## Crystals of space group Pm and their calculated Poisson's ratio and Debye temperature

For 7 crystals of space group Pm the table gives Poisson's ratio and Debye temperature. The numbers were calculated with PET-MAD-S 1.6, run in UPET 0.3.1.

| crystal | Poisson's ratio | elastic Debye temperature (K) |
|---|---|---|
| WSiC2 | 0.3299 | 482.29 |
| Ca12AsP3N4 | 0.2295 | 464.50 |
| Zr3Si3N8 | 0.4116 | 403.13 |
| Zn8TeSe2S5 | 0.2969 | 309.35 |
| Al2In2Sb2AsP | 0.2897 | 261.68 |
| LuSbPNF2 | 0.3639 | 224.39 |
| CsRb3Ba4I12 | 0.2927 | 108.27 |

Zr3Si3N8 has the highest Poisson's ratio in the table, 0.4116, while Ca12AsP3N4 has the lowest, 0.2295. There is no clear pattern between Debye temperature and Poisson's ratio across these crystals.